The following table gives calculated values of distance to the site's neighbours and substitution energy for 10 vanadium-doped crystals that contain carbon. All values were obtained with SevenNet-l3i5 in SevenNet 0.13.0.

```
crystal   crystal structure                                                               defect  mean distance to neighbours (Å)  substitution energy (eV)
Ti2SnC             P6_3/mmc  V-doped, +1.6% biaxial strain in the (0001) plane, cell of 32 atoms                             2.09                      0.61
MoC                P6_3/mmc                                            V-doped, cell of 32 atoms                             2.17                     -0.23
TaNbC2                 R-3m                                            V-doped, cell of 28 atoms                             2.20                      0.52
Hf5NbCN5               P3m1                                            V-doped, cell of 36 atoms                             2.21                      2.05
Zr3HfC4               Pm-3m                                            V-doped, cell of 32 atoms                             2.25                      1.83
Si6Ge5C                P3m1                                            V-doped, cell of 36 atoms                             2.40                      2.16
TiSiC2                 P3m1                                            V-doped, cell of 36 atoms                             1.94                      0.39
TaNb2CN2              P-6m2                                            V-doped, cell of 24 atoms                             2.24                      0.65
Ta2Nb2C3                R3m                                            V-doped, cell of 28 atoms                             2.06                      0.31
CrMoC2             P6_3/mmc                                            V-doped, cell of 32 atoms                             2.14                     -1.30
```

The distance to the site's neighbours ranges from 1.94 Å for V-doped TiSiC2 to 2.40 Å for V-doped Si6Ge5C. Crystals with a higher substitution energy tend, on the whole, to have a larger distance to the site's neighbours as well. One departure concerns V-doped TiSiC2 and V-doped CrMoC2. With a substitution energy of 0.39 eV, V-doped TiSiC2 exceeds V-doped CrMoC2 (-1.30 eV), while its distance to the site's neighbours, at 1.94 Å, is smaller than that of V-doped CrMoC2, at 2.14 Å. Only neutral defects are treated here, and their energies are referenced to the pure elements with which atoms are exchanged.